**Computed elastic constant C33, maximum zone-centre phonon frequency without LO shift and elastic constant C13, crystals of four elements**

For 18 crystals of four elements, elastic constant C33, maximum zone-centre phonon frequency without LO shift and elastic constant C13 were calculated with PET-MAD-S 1.6, using UPET 0.3.1. The results are collected below. Mean atomic masses are taken from the formulas, not from the calculations.

\begin{tabular}{lrrrrr}
\hline
crystal & structure & C33 (GPa) & max. phonon at Γ, no LO shift (cm⁻¹) & mean atomic mass (u) & C13 (GPa) \\
\hline
SrTiZn6Ge3 & P-6 & 128.7 & 230.6 & 68 & 49.9 \\
TiGaAgRu & I-4m2 & 210.9 & 268.4 & 82 & 125.3 \\
Cd6TeSe3S2 & P3m1 & 78.2 & 283.2 & 92 & 35.7 \\
Mg3PbTe2Se2 & R3m & 92.8 & 288.4 & 87 & 32.3 \\
BaHfSiCl & R3m & 71.8 & 301.3 & 95 & 43.3 \\
AlGaIn2Sb4 & R3m & 87.0 & 310.1 & 102 & 25.4 \\
Zn6TeSe3S2 & P3m1 & 122.7 & 325.2 & 68 & 35.2 \\
ScAlGa2S6 & R3 & 149.4 & 372.3 & 40 & 59.2 \\
K2ZnCl2F2 & I4/mmm & 81.1 & 487.3 & 36 & 22.6 \\
ZrHf2TiN4 & I-4m2 & 511.8 & 548.0 & 69 & 79.3 \\
TiWGeC & R3m & 207.1 & 645.9 & 79 & 89.5 \\
TiAlWC & R3m & 293.1 & 648.3 & 68 & 110.7 \\
Ti3Ta3Al2C4 & P-3m1 & 289.4 & 685.6 & 66 & 92.1 \\
Al3In3PN5 & P3m1 & 276.1 & 791.9 & 44 & 92.6 \\
Y3Al2InN6 & P3m1 & 204.1 & 809.5 & 43 & 111.4 \\
HfAlN2F & P-6m2 & 646.6 & 870.6 & 50 & 50.0 \\
NaScW2O8 & I-4 & 144.6 & 927.6 & 47 & 60.2 \\
LiCuHBr & R3m & 62.5 & 1757.2 & 38 & 18.2 \\
\hline
\end{tabular}

The elastic constant C13 ranges from 18.2 GPa for LiCuHBr to 125.3 GPa for TiGaAgRu. For most crystals, the higher the elastic constant C33, the higher the elastic constant C13. HfAlN2F and Y3Al2InN6 go against this. HfAlN2F has the higher elastic constant C33 (646.6 GPa against 204.1 GPa), yet its elastic constant C13, 50.0 GPa, is lower than that of Y3Al2InN6, 111.4 GPa. Crystals that contain titanium, 6 in number, average 91.1 GPa in elastic constant C13, compared with 48.8 GPa for the rest.